Calculations with PET-OMat-S in UPET 0.3.1 gave the outward shift of the neighbours, maximum shift of a host atom and defect formation energy of the 15 indium vacancies in crystals that contain nitrogen listed here.

| crystal | crystal structure | defect | mean outward shift of neighbours (Å) | max. shift of a host atom (Å) | defect formation energy (eV) |
|---|---|---|---|---|---|
| ScInN2 | Pmc2_1 | In vacancy, cell of 31 atoms | 0.16 | 0.22 | 6.3 |
| Sc3AlIn2N6 | P3m1 | In vacancy (site 2 of 2), cell of 35 atoms | 0.20 | 0.24 | 6.1 |
| InN | wurtzite | In vacancy, cell of 35 atoms | 0.22 | 0.26 | 6.1 |
| AlIn2N3 | P3m1 | In vacancy (site 1 of 2), cell of 23 atoms | 0.21 | 0.29 | 6.0 |
| AlIn5N6 | P3m1 | In vacancy (site 1 of 5), cell of 35 atoms | 0.21 | 0.22 | 5.9 |
| AlIn3N4 | P3m1 | In vacancy (site 2 of 3), cell of 31 atoms | 0.19 | 0.22 | 5.8 |
| Al3In5N8 | Cm | In vacancy (site 3 of 5), cell of 31 atoms | 0.17 | 0.21 | 5.7 |
| Al2GaIn3N6 | P3m1 | In vacancy (site 3 of 3), cell of 35 atoms | 0.10 | 0.18 | 5.7 |
| Al5InN6 | P3m1 | In vacancy, cell of 47 atoms | 0.09 | 0.16 | 4.4 |
| AlIn3P3N | Amm2 | In vacancy (next to 2 N and 2 P), cell of 31 atoms | 0.18 | 0.56 | 4.3 |
| Sc2AlIn2N5 | R3m | In vacancy (site 2 of 2), cell of 39 atoms | 0.10 | 0.12 | 3.7 |
| Sc4In3N7 | R-3m | In vacancy (site 2 of 2), cell of 41 atoms | 0.15 | 0.16 | 3.5 |
| La3InN | Pm-3m | In vacancy, cell of 39 atoms | 0.03 | 0.03 | 2.8 |
| AlGa2In2N5 | R3m | In vacancy (site 2 of 2), cell of 39 atoms | 0.11 | 0.13 | 2.7 |
| AlIn2Sb2N | P3m1 | In vacancy (4-fold site), cell of 23 atoms | -0.49 | 0.58 | 0.5 |

At 0.22 Å, the In vacancy in InN showed the largest outward shift of the neighbours of the table. The In vacancy in AlIn2Sb2N showed the smallest outward shift of the neighbours, at -0.49 Å. A higher defect formation energy generally went together with a larger outward shift of the neighbours. Against this tendency, the outward shift of the neighbours of the In vacancy in ScInN2 (0.16 Å) was smaller than that of the In vacancy in AlIn5N6 (0.21 Å), even though its defect formation energy was higher (6.3 eV against 5.9 eV). Each defect was neutral, and its energy was calculated for atoms exchanged with the pure elements.